Here we look at 7 point defects in crystals that contain oxygen. For each one, the distance to the site's neighbours, change in volume per atom and maximum gap near the Fermi level were computed with PBEsol, using the unnamed code, and the results are collected in the table.

| crystal | crystal structure | defect | mean distance to neighbours (Å) | change in volume (%) | max. gap near the Fermi level (eV) |
|---|---|---|---|---|---|
| MgTa2O6 | P4_2/mnm | Sn-doped, cell of 36 atoms | 2.0576 | 0.9 | 3.14 |
| SiO2 | Ibam | 8.33% Se | 2.2209 | 11.1 | 3.79 |
| NaHO | P2_1/m | 25% Ba | 2.8181 | 55.0 | 1.95 |
| WO3 | P4/nmm | 12.5% Hf | 2.0202 | 2.5 | 1.14 |
| SnO2 | rutile | 6.25% Pd | 2.0065 | -0.8 | 1.03 |
| GeO2 | rutile | 25% Pb | 2.1072 | 12.2 | 0.43 |
| MnH4Cl2O2 | C2/m | Al-doped, cell of 36 atoms | 1.8861 | -4.2 | 0.96 |

A crystal with a larger distance to the site's neighbours will, more often than not, also have a larger change in volume per atom. The trend breaks for Sn-doped MgTa2O6 and WO3 with 12.5% Hf: Sn-doped MgTa2O6 has a larger distance to the site's neighbours (2.0576 Å, against 2.0202 Å for WO3 with 12.5% Hf), but the change in volume per atom of Sn-doped MgTa2O6 is smaller, at 0.9 % against 2.5 %.